### A data brief on crystals of space group Amm2: mean nearest-neighbour distance and formation energy

Listed here are 19 crystals of space group Amm2 together with their mean nearest-neighbour distance and formation energy. The values come from r2SCAN calculations run in the unnamed code.

| crystal | mean nearest-neighbour distance (Å) | formation energy (eV/atom) |
|---|---|---|
| Zr2HfTaO8 | 2.0546 | −3.4150 |
| Sr4In2PN | 2.8365 | −0.7015 |
| ZrTi2VN2 | 2.0633 | −1.2613 |
| ZnCd5O6 | 2.1571 | −1.2362 |
| GaCuAg5Sn | 2.8389 | 0.0626 |
| Lu2AlGaB8 | 1.9612 | −0.4264 |
| Mg6PdSb | 2.8577 | −0.2009 |
| Zr3Ta5N8 | 2.2169 | −1.4491 |
| Th2LaCd3Ir3 | 2.8721 | −0.6511 |
| ScZrAgHg5 | 2.9787 | −0.1900 |
| Ti5TaO10 | 1.9311 | −3.0747 |
| NaTaO3 | 2.0659 | −2.8734 |
| ThLaW2B8 | 2.0603 | −0.5236 |
| RbKBaSr5 | 4.3616 | 0.1237 |
| BaNb6O16 | 1.9709 | −2.9584 |
| ZrHf2SnPb4O12 | 2.1317 | −2.4514 |
| TaNb2VO10 | 1.8063 | −2.7314 |
| K2TiMoO6 | 1.9645 | −2.5049 |
| Al2In2AsP3 | 2.4389 | −0.5302 |

On the whole, the formation energy and the mean nearest-neighbour distance rise together: a higher formation energy mostly goes with a larger mean nearest-neighbour distance. Compare Lu2AlGaB8 with Zr3Ta5N8: the formation energy is −0.4264 eV/atom for Lu2AlGaB8 and −1.4491 eV/atom for Zr3Ta5N8, so Lu2AlGaB8 has the higher formation energy. Its mean nearest-neighbour distance, however, is smaller, 1.9612 Å against 2.2169 Å. At 4.3616 Å, the mean nearest-neighbour distance of RbKBaSr5 is the largest in the set. At the other end is TaNb2VO10, with 1.8063 Å.

Whether every crystal here can be made is beyond what these calculations show. Some of them exist only on paper.